Calculated change in volume per atom, density of states near the Fermi level and distance to the site's neighbours of antimony-doped crystals that contain selenium

Unnamed-code calculations with rVV10 gave the change in volume per atom, density of states near the Fermi level and distance to the site's neighbours of the 9 antimony-doped crystals that contain selenium in the table.

```
crystal,crystal structure,defect,change in volume (%),DOS within 0.4 eV of the Fermi level (states/eV per atom),mean distance to neighbours (Å)
VSe2,CdI2 type,"Sb-doped, cell of 27 atoms",0.47,0.69,2.831
NbSe2,P6_3/mmc,"Sb-doped, cell of 24 atoms",3.04,0.68,2.814
SnPbTeSe2,R3m,"Sb-doped, cell of 35 atoms",-0.03,0.49,2.994
NbWSe3S,Pmm2,"Sb-doped, cell of 24 atoms",3.41,0.43,2.703
Hf2Te3Se,P3m1,"Sb-doped, cell of 24 atoms",1.26,0.41,2.875
ZrTiSe4,P2/m,"Sb-doped, cell of 24 atoms",0.32,0.36,2.879
Pt5Te2Se8,C2/m,"Sb-doped, cell of 30 atoms",0.75,0.31,2.694
NbSnSeS3,Cm,"Sb-doped, cell of 36 atoms",2.92,0.28,2.499
CdSnTeSe,R3m,"Sb-doped, cell of 28 atoms",0.17,0.21,3.082
```

The distance to the site's neighbours is largest for Sb-doped CdSnTeSe (3.082 Å) and smallest for Sb-doped NbSnSeS3 (2.499 Å). Crystals with a larger change in volume per atom tend to have a smaller distance to the site's neighbours. The tendency fails for Sb-doped NbSe2 compared with Sb-doped Pt5Te2Se8. Its change in volume per atom is larger (3.04 % against 0.75 %), but its distance to the site's neighbours is larger (2.814 Å against 2.694 Å). Likewise, Sb-doped NbWSe3S has a larger change in volume per atom than Sb-doped NbSnSeS3 (3.41 % vs. 2.92 %), while its distance to the site's neighbours is larger (2.703 Å vs. 2.499 Å). If the table is split, the 3 crystals that contain niobium come to a mean distance to the site's neighbours of 2.672 Å, the rest to 2.893 Å.